# Results for crystals of space group R3m that contain sulfur: lattice parameter a and density

For 6 crystals of space group R3m that contain sulfur, the lattice parameter a and density were calculated in VASP at the PBE+rVV10L level and are listed in the table. Unlike the other columns, the mean atomic mass needs no calculation and follows from the formula.

| crystal | a (Å) | mean atomic mass (u) | density (g/cm³) |
|---|---|---|---|
| SnPb4SeS4 | 4.220 | 115.47 | 7.216 |
| MoTeS | 3.352 | 85.20 | 6.606 |
| WS2 | 3.172 | 82.65 | 7.486 |
| TaS2 | 3.323 | 81.69 | 6.874 |
| MoSeS | 3.239 | 68.99 | 5.912 |
| Ge4SnSeS4 | 3.888 | 61.64 | 4.748 |

The density and the mean atomic mass tend to rise together: where the density is higher, the mean atomic mass is usually higher. WS2 goes against this tendency. Its density is higher than that of SnPb4SeS4 (7.486 g/cm³ against 7.216 g/cm³), yet its mean atomic mass is lower (82.65 u against 115.47 u).

SnPb4SeS4 is less dense than WS2 even though its atoms are heavier. They take up more room, with a volume per atom of 26.572 Å³ against 18.333 Å³. Since density is mean atomic mass divided by volume per atom, this accounts for the difference. WS2 has the highest density, at 7.486 g/cm³. Ge4SnSeS4 has the lowest, at 4.748 g/cm³. Among the 3 crystals that contain selenium, the density averages 5.959 g/cm³. The other crystals average 6.989 g/cm³.